The following table gathers 12 point defects in crystals that contain lanthanum, together with their substitution energy and maximum gap near the Fermi level as calculated at the r2SCAN level in the unnamed plane-wave code.

```
crystal	crystal structure	defect	substitution energy (eV)	max. gap near the Fermi level (eV)
La2O3	P6/mmm	F-doped, cell of 30 atoms	-0.5	1.955
RbLaS2	R-3m	Lu-doped, cell of 28 atoms	0.5	2.934
LaAlO3	R-3c	Ti-doped, cell of 40 atoms	0.9	3.514
LaInCu2O4	C2/m	Sn-doped, cell of 32 atoms	1.2	1.256
La2Ti2O7	Fd-3m	Nb-doped, cell of 44 atoms	1.6	3.240
LaN3O6	R3m	Sr-doped, cell of 50 atoms	2.9	2.607
LaGaO3	R-3c	Ge-doped, cell of 30 atoms	3.0	3.162
LaVO4	P2_1/c	S-doped, cell of 24 atoms	3.4	3.055
La2MgGeO6	R-3	In-doped, cell of 40 atoms	3.6	4.813
Ba2LaTaO6	R-3	Mo-doped, cell of 40 atoms	4.1	2.373
La2MgMnO6	R-3	Cu-doped, cell of 40 atoms	5.0	0.833
LaYAl2O6	R32	Pb-doped, cell of 40 atoms	9.3	2.237
```

The maximum gap near the Fermi level and the substitution energy do not appear to be related in any clear way for these crystals. As for the maximum gap near the Fermi level, the two ends of the range are marked by In-doped La2MgGeO6 with 4.813 eV and by Cu-doped La2MgMnO6 with 0.833 eV.

The defects are taken to be neutral, with energies given for atoms exchanged with the pure elements.